This table summarises the lattice parameter c and transverse speed of sound of 14 crystals of space group Cc that contain arsenic. Each value comes from a PET-OMat-S calculation run in UPET.

```json
[
  {"crystal": "CdSnAsP", "c (Å)": 7.34, "transverse speed of sound (km/s)": 2.29},
  {"crystal": "ZnSnAsP", "c (Å)": 7.14, "transverse speed of sound (km/s)": 2.62},
  {"crystal": "Nb3AsP2", "c (Å)": 6.28, "transverse speed of sound (km/s)": 3.79},
  {"crystal": "ScAlAsP", "c (Å)": 6.98, "transverse speed of sound (km/s)": 2.30},
  {"crystal": "In3AsP2", "c (Å)": 7.39, "transverse speed of sound (km/s)": 2.48},
  {"crystal": "CdAgAsS3", "c (Å)": 7.87, "transverse speed of sound (km/s)": 1.73},
  {"crystal": "Al3As2P", "c (Å)": 6.92, "transverse speed of sound (km/s)": 3.60},
  {"crystal": "GaIn2AsP2", "c (Å)": 7.17, "transverse speed of sound (km/s)": 2.66},
  {"crystal": "AlTlAsP", "c (Å)": 7.17, "transverse speed of sound (km/s)": 2.38},
  {"crystal": "Al3Sb2As", "c (Å)": 7.41, "transverse speed of sound (km/s)": 2.82},
  {"crystal": "ZnSiAsP", "c (Å)": 6.64, "transverse speed of sound (km/s)": 3.49},
  {"crystal": "CdPbAsP", "c (Å)": 7.54, "transverse speed of sound (km/s)": 1.81},
  {"crystal": "AlGaInAs3", "c (Å)": 7.20, "transverse speed of sound (km/s)": 2.63},
  {"crystal": "Ga2InAsP2", "c (Å)": 6.98, "transverse speed of sound (km/s)": 2.90}
]
```

Nb3AsP2 tops the table for transverse speed of sound with 3.79 km/s, while CdAgAsS3 comes last with 1.73 km/s. There is a broad tendency for a larger lattice parameter c to go with a lower transverse speed of sound.

Compare Al3Sb2As with ScAlAsP: the former has the larger lattice parameter c, at 7.41 Å against 6.98 Å, but its transverse speed of sound of 2.82 km/s is higher than the 2.30 km/s of ScAlAsP. The 3 crystals that contain cadmium have a mean transverse speed of sound of 1.94 km/s, compared with 2.88 km/s for the rest. Although the lattice parameter c of ScAlAsP (6.98 Å) is close to that of Al3As2P (6.92 Å), their transverse speed of sound differs markedly: 2.30 km/s against 3.60 km/s.